Density and volume per atom of crystals of two elements

The density and volume per atom in this table were calculated for 13 crystals of two elements with PBE. The calculations were run in VASP.

| crystal | density (g/cm³) | volume per atom (Å³) |
|---|---|---|
| Ba2Mg (P6/mmm) | 3.69 | 44.9 |
| Be2Se (CdI2 type) | 3.84 | 14.0 |
| CaV3 (Cu3Au type) | 4.64 | 17.2 |
| PC2 (Pnnm) | 3.76 | 8.1 |
| FeNi2 (rutile) | 6.30 | 15.2 |
| Rb2Ir (cubic Laves) | 6.17 | 32.6 |
| CdS (NiAs type) | 5.66 | 21.2 |
| FeO (I4/mmm) | 5.96 | 10.0 |
| ZnOs2 (P6/mmm) | 16.63 | 14.8 |
| LiSc4 (Pm-3m) | 2.16 | 28.7 |
| Sb2S (antifluorite) | 5.78 | 26.4 |
| Ti4H (Im-3m) | 4.31 | 14.8 |
| LuTa2 (P4/nmm) | 12.63 | 23.5 |

The volume per atom does not follow the density in any clear way here. The density of a crystal is its mean atomic mass over its volume per atom. When mass is given in u and volume in Å³, the quotient times 1.6605 is the density in g/cm³.